The table lists the volumes per atom of 10 crystals that contain sulfur, calculated with PBE in VASP. The mean atomic mass needed no calculation beyond the formula.

| crystal | volume per atom (Å³) | mean atomic mass (u) |
|---|---|---|
| BeS (wurtzite) | 14.51 | 20.54 |
| Pt3S (Cu3Au type) | 15.71 | 154.32 |
| Zr3S2 (R-3m) | 19.42 | 67.56 |
| ScGa5S (P222) | 20.43 | 60.80 |
| GaInSeS4 (P4/mmm) | 20.96 | 55.96 |
| SrCaSO (P4/mmm) | 21.72 | 43.94 |
| Ga2TeS5 (Cmcm) | 23.77 | 53.42 |
| Ga2TeS5 (P3m1) | 25.08 | 53.42 |
| GaAg3S2 (P6/mmm) | 32.45 | 76.24 |
| SiS2 (Im-3m) | 38.44 | 30.74 |

The volume per atom and the mean atomic mass did not appear to be related in any clear way here. The volume per atom ranged from 14.51 Å³ for BeS to 38.44 Å³ for SiS2.